# Computed band gaps of crystals that contain sulfur

We look at 8 crystals that contain sulfur in this table. The band gaps were calculated with optB88-vdW, using VASP. Before these calculations, the structures had been relaxed with PBE+D3(BJ). No calculation is behind the mean atomic mass. You can read it off the formula.

```
crystal      structure  mean atomic mass (u)  band gap (eV)
PtSn2S6          P-3m1                 69.43            0.6
SnSeS             P3m1                 76.58            0.7
Hf2TiSe2S4       P-3m1                 76.78            0.0
TaWTeS3           P3m1                 98.09            0.0
Ga2SeS           P-6m2                 62.62            1.0
Re2Mo2Se3S5         Pm                 80.13            0.0
As2SeSCl2       P2_1/m                 55.30            1.3
HfW2MoS8          P3m1                 74.88            0.0
```

Crystals with a larger band gap tend to have a lower mean atomic mass. SnSeS and PtSn2S6 break the pattern. SnSeS has the larger band gap, at 0.7 eV against 0.6 eV. Its mean atomic mass, 76.58 u, is higher than the 69.43 u of PtSn2S6.